Point defects in crystals that contain magnesium and their calculated density of states near the Fermi level, distance to the site's neighbours and change in volume per atom

This table covers 9 point defects in crystals that contain magnesium. For each crystal it gives the density of states near the Fermi level, distance to the site's neighbours and change in volume per atom. The values come from calculations with PBEsol, run in VASP 6.6.1.

```
crystal,crystal structure,defect,DOS within 0.4 eV of the Fermi level (states/eV per atom),mean distance to neighbours (Å),change in volume (%)
Mg6SeSO4,P-3m1,"Bi-doped, cell of 48 atoms",0.1,2.7025,3.08
MgAuPd6,P4/mmm,"Fe-doped, cell of 32 atoms",0.9,2.7466,-0.31
Sr4LiMg,I422,"Cu-doped, cell of 24 atoms",1.1,3.4766,-2.41
Mg5Zn,P2/m,"Li-doped, cell of 24 atoms",0.4,3.0408,0.75
MgCuBi,half-Heusler,"Te-doped, cell of 24 atoms",0.2,2.7277,0.17
Mg,hcp,6.25% Ag,0.4,3.0781,-3.62
LaMg2,cubic Laves,"Ag-doped, cell of 24 atoms",1.0,2.9560,-1.86
LiMgSb,half-Heusler,"Bi-doped, cell of 24 atoms",0.2,2.7657,0.92
MgAg,R-3m,12.5% Zn,0.3,2.9091,-2.33
```

Among these crystals, the change in volume per atom is largest for Bi-doped Mg6SeSO4 (3.08 %). It is smallest for Mg with 6.25% Ag (−3.62 %). Crystals with a larger distance to the site's neighbours mostly have a smaller change in volume per atom.

Compare Li-doped Mg5Zn with Fe-doped MgAuPd6. The distance to the site's neighbours is larger for Li-doped Mg5Zn (3.0408 Å against 2.7466 Å). The change in volume per atom is larger for Li-doped Mg5Zn (0.75 % against −0.31 %). This runs against the tendency. Another counterexample involves Bi-doped LiMgSb and Te-doped MgCuBi. Of the two, Bi-doped LiMgSb has the larger distance to the site's neighbours: 2.7657 Å, while Te-doped MgCuBi has 2.7277 Å. Still, Bi-doped LiMgSb has a change in volume per atom of 0.92 %, which is larger than the 0.17 % of Te-doped MgCuBi. Bi-doped Mg6SeSO4 has a distance to the site's neighbours of 2.7025 Å, close to the 2.7277 Å of Te-doped MgCuBi. Its change in volume per atom of 3.08 % is clearly apart from the 0.17 % of Te-doped MgCuBi.